Mean nearest-neighbour distance, surface energy and work function of films with (010) faces

PBE calculations with the unnamed plane-wave code were performed for 17 films with (010) faces, and the resulting mean nearest-neighbour distance, surface energy and work function are given in the table.

| crystal | crystal structure | film | mean nearest-neighbour distance (Å) | surface energy (J/m²) | work function (eV) |
|---|---|---|---|---|---|
| KEuAl2Au2(010) | Cm | 4.9 Å | 2.795 | 0.444 | 2.4 |
| ZrHfNbN3(010) | Imm2 | 6.8 Å | 2.181 | 1.392 | 2.4 |
| ZrHfTiN3(010) | Imm2 | 6.7 Å | 2.163 | 1.326 | 2.5 |
| Hf2TiCN2(010) | Imm2 | 9.0 Å | 2.152 | 1.422 | 2.8 |
| HfTi2(010) | C2/m | 9.2 Å | 2.814 | 1.816 | 3.3 |
| Rb2NiTe2(010) | Immm | 16.3 Å | 2.955 | 0.317 | 3.6 |
| TiSi(010) | Cmmm | 16.8 Å | 2.641 | 1.157 | 3.6 |
| TiNb3O8(010) | Cmmm | 6.9 Å | 1.942 | 0.622 | 4.1 |
| W2Si3Ge(010) | Amm2 | 9.2 Å | 2.541 | 2.050 | 4.4 |
| TiPtSi(010) | Pnma | 3.8 Å | 2.519 | 2.066 | 4.4 |
| GaInN2(010) | R-3m | 7.9 Å | 2.109 | 1.379 | 4.5 |
| PdPtSiGe(010) | Pmc2_1 | 18.5 Å | 2.440 | 1.620 | 4.7 |
| Nb2W3(010) | Fmmm | 6.8 Å | 2.749 | 2.921 | 4.7 |
| Pt2SiGe(010) | Pmc2_1 | 6.1 Å | 2.387 | 1.569 | 4.7 |
| TaW(010) | Cmmm | 13.9 Å | 2.760 | 2.723 | 4.8 |
| Mn2WB4(010) | Immm | 6.2 Å | 1.946 | 3.159 | 4.9 |
| CoP2(010) | P2_1/c | 8.3 Å | 2.172 | 1.629 | 5.2 |

For the crystals considered here, work function and mean nearest-neighbour distance vary largely independently of each other. The upper end of the mean nearest-neighbour distance range is occupied by Rb2NiTe2(010) (2.955 Å) and the lower end by TiNb3O8(010) (1.942 Å).